**Band gaps in a set of crystals that contain indium**

This table presents the band gaps of 20 crystals that contain indium. The values were computed with HSE06 using VASP. Before the calculations, the structures were relaxed with r2SCAN+D3(BJ). The mean atomic mass given in the table is derived from the composition rather than from the calculations.

| crystal | band gap (eV) | mean atomic mass (u) |
|---|---|---|
| Zn3In2S6 (P3m1) | 0.84 | 56 |
| ZnIn2S4 (R3m) | 1.19 | 60 |
| In2S3 (R-3m) | 1.47 | 65 |
| InS (P6_3/mmc) | 1.74 | 73 |
| In2SeS (P-6m2) | 1.40 | 85 |
| In2SeS (P-3m1) | 1.46 | 85 |
| In2SeS (Pnma) | 1.49 | 85 |
| In2SeS (R3m) | 1.40 | 85 |
| GaIn3Se3S (P3m1) | 1.33 | 85 |
| GaInSe2 (R3m) | 1.27 | 86 |
| In4Se3S (P-6m2) | 1.29 | 91 |
| InSe (P6_3/mmc) | 1.21 | 97 |
| GaInTeSe (R3m) | 1.18 | 98 |
| ScInTe3 (P3m1) | 0.84 | 109 |
| In2TeSe (P6_3mc) | 0.87 | 109 |
| InSbTe2Se (R3m) | 0.52 | 114 |
| InTe (P6_3/mmc) | 1.01 | 121 |
| In2Te3 (C2/m) | 0.00 | 122 |
| In3SbTe6 (Pm) | 0.00 | 123 |
| In3SbTe6 (R3m) | 0.00 | 123 |

A larger band gap is usually accompanied by a lower mean atomic mass in this table. Not every crystal fits. In4Se3S has a larger band gap than Zn3In2S6 (1.29 eV against 0.84 eV), but a higher mean atomic mass (91 u against 56 u). Although the band gap of ZnIn2S4 (1.19 eV) is close to that of InSe (1.21 eV), the two differ markedly in mean atomic mass, with 60 u and 97 u.